# Formation energies, computed for crystals that contain praseodymium

Below you'll find the formation energies of 14 crystals that contain praseodymium. Everything was calculated in VASP at the PBE level. The mean atomic mass is fixed by the formula alone and isn't an output of the calculations.

| crystal | structure | mean atomic mass (u) | formation energy (eV/atom) |
|---|---|---|---|
| Pr4MnOs | I-4m2 | 134.8 | 0.072 |
| Pr11Cr4In9 | Cmmm | 116.3 | −0.206 |
| PrSm2Mn2Sn2 | Cmcm | 112.7 | −0.187 |
| PrCo2Sn9 | P6/mmm | 110.6 | 0.060 |
| Pr5In11Ni6 | Cmmm | 105.4 | −0.419 |
| Pr3MnSi2 | Pnma | 89.0 | −0.462 |
| Pr2Ga7Ni | P4mm | 82.9 | −0.546 |
| PrNi6Ge6 | P6/mmm | 71.4 | −0.343 |
| PrFe9As4 | I4/mcm | 67.4 | −0.194 |
| PrCoP2 | Cmce | 65.4 | −0.986 |
| PrCo3Si2 | Imma | 62.3 | −0.629 |
| Pr4Mn3B6 | R-3m | 61.0 | −0.285 |
| PrMn4C4 | P4_2/n | 45.4 | −0.019 |
| PrCr12C6 | R-3m | 44.0 | −0.020 |

As far as this table goes, formation energy and mean atomic mass look unrelated.